Here you find 19 point defects in crystals that contain magnesium, each with its change in volume per atom and distance to the site's neighbours. These numbers come from CHGNet 0.3.0 calculations run in the chgnet package.

| crystal | crystal structure | defect | change in volume (%) | mean distance to neighbours (Å) |
|---|---|---|---|---|
| BaMg2Bi2 | P-3m1 | 16.7% In, +1.5% biaxial strain in the (0001) plane | 0.5 | 3.086 |
| Mg3Cd5Te8 | Amm2 | Hg-doped, cell of 32 atoms | 0.1 | 2.905 |
| MgCdSeS | R3m | 14.3% Br | 0.9 | 2.835 |
| MgHg2Te2Se | P3m1 | 12.5% Ag | −1.0 | 2.725 |
| Li2MgCdAg4 | R-3m | Al-doped, cell of 32 atoms | −1.5 | 2.712 |
| Mg2Zn2SeS3 | P3m1 | 8.33% Sb, +1.6% biaxial strain in the (0001) plane | 0.8 | 2.638 |
| Mg3HgSe2S2 | P3m1 | 12.5% As | 0.2 | 2.609 |
| MgTe | wurtzite | As-doped, cell of 36 atoms | −0.9 | 2.584 |
| MgCdHg3S5 | Imm2 | 6.67% Ag | −0.4 | 2.555 |
| MgGeO3 | C2/c | 12.5% Li | 0.0 | 2.154 |
| MgZnF4 | Cmmm | In-doped, cell of 24 atoms | 4.0 | 2.132 |
| MgCr2O4 | spinel | 12.5% Mn | 0.2 | 2.049 |
| MgCdSn2O6 | R3 | V-doped, cell of 40 atoms | −1.3 | 2.015 |
| Mg2ZnCdS2O2 | Pm | 12.5% N | 0.7 | 2.014 |
| MgZn7O8 | Amm2 | 4.17% N | 0.2 | 1.984 |
| MgZrCu2C2 | P4/mmm | 25% N | −1.4 | 1.960 |
| Mg4Si2GeSnN8 | P1 | Ga-doped, cell of 32 atoms | 1.6 | 1.952 |
| MgZn2O3 | Imm2 | 25% Al, +1% biaxial strain in the (100) plane | −0.7 | 1.808 |
| NaMgBO3 | C2/c | 25% Ge | 7.6 | 1.761 |

- Of all crystals here, Al-doped Li2MgCdAg4 comes out with the smallest change in volume per atom, −1.5 %. At the other end is NaMgBO3 with 25% Ge, with 7.6 %.
- In this table, the distance to the site's neighbours and the change in volume per atom show no clear relation.
- MgGeO3 with 12.5% Li has a distance to the site's neighbours of 2.154 Å and In-doped MgZnF4 one of 2.132 Å, nearly the same. The change in volume per atom, however, comes out as 0.0 % for MgGeO3 with 12.5% Li and 4.0 % for In-doped MgZnF4.